Each row gives the calculated density and volume per atom of one of 9 crystals of three elements (rev-vdW-DF2, VASP).

| crystal | density (g/cm³) | volume per atom (Å³) |
|---|---|---|
| SnPbTe3 (R3m) | 7.183 | 32.8 |
| CdPbSe2 (R3m) | 6.534 | 30.3 |
| CrGeTe3 (R-3) | 6.053 | 27.8 |
| P8Se11O (P1) | 3.980 | 23.6 |
| W3Se4O5 (Amm2) | 5.859 | 22.4 |
| PdPt3S8 (R-3m) | 6.625 | 19.8 |
| Si2GeC (Pmm2) | 3.700 | 15.8 |
| Ge2Sb2O5 (P-3m1) | 5.863 | 14.8 |
| ZnCdO2 (P4/mmm) | 7.094 | 12.3 |

These data show no clear trend of volume per atom with density. Dividing the mean atomic mass by the volume per atom gives the density. For u and Å³, the factor 1.6605 converts the result to g/cm³. At the extremes of density stand SnPbTe3 with 7.183 g/cm³ and Si2GeC with 3.700 g/cm³.